## Exercise: comparing band gap, density and volume per atom across crystals that contain zinc

Let us work through a set of 7 crystals that contain zinc. Their band gap, density and volume per atom were calculated with Quantum ESPRESSO 7.5 at the WC level and are listed below. One column is different: the mean atomic mass is simply taken from the formula of each crystal.

```
crystal     structure  band gap (eV)  mean atomic mass (u)  density (g/cm³)  volume per atom (Å³)
Li2VZnO4        P-6m2          0.000                  24.3              4.0                  10.0
ZnGa2        fluorite          0.000                  68.3              6.4                  17.8
Hf2Zn          I4/mmm          0.000                 140.8             12.3                  19.1
ZnS       zinc blende          2.017                  48.7              4.2                  19.3
ZnAl            Fd-3m          0.000                  46.2              4.8                  15.9
ZnAg        CsCl type          0.000                  86.6              9.4                  15.3
Zn3TeS2          P3m1          0.241                  64.6              4.9                  22.0
```

Of all the crystals listed, Zn3TeS2 has the largest volume per atom, 22.0 Å³, while Li2VZnO4 has the smallest, 10.0 Å³. As a rule, volume per atom and band gap move together in this table. A larger volume per atom tends to come with a larger band gap, though not in every case. A departure from this is found for Zn3TeS2 and ZnS. Although the volume per atom of Zn3TeS2 is larger (22.0 Å³ versus 19.3 Å³), its band gap is smaller (0.241 eV versus 2.017 eV). Look at Hf2Zn next to ZnS: a volume per atom of 19.1 Å³ against 19.3 Å³ is hardly a difference, but a band gap of 0.000 eV against 2.017 eV clearly is.

Measured band gaps are usually larger than those calculated with WC.